The table lists the lattice parameter b and lattice parameter a of 7 crystals of space group Pm that contain selenium, all calculated with rVV10 in Quantum ESPRESSO.

| crystal | b (Å) | a (Å) |
|---|---|---|
| GeSnSeS | 3.9898 | 4.5387 |
| Ge2Sn2TeSe2S | 4.0989 | 4.7600 |
| Ge2SnPbSe4 | 4.1392 | 4.5170 |
| Ge3SnTe2Se2 | 4.1847 | 4.6049 |
| GeSnTeSe | 4.2344 | 4.7475 |
| Cd3SnTe2Se2 | 4.2764 | 4.2726 |
| SnPb3Te2Se2 | 4.5145 | 4.6024 |

SnPb3Te2Se2 shows the largest lattice parameter b in the table (4.5145 Å), GeSnSeS the smallest (3.9898 Å). As far as this table goes, the lattice parameter b does not follow the lattice parameter a in any clear way.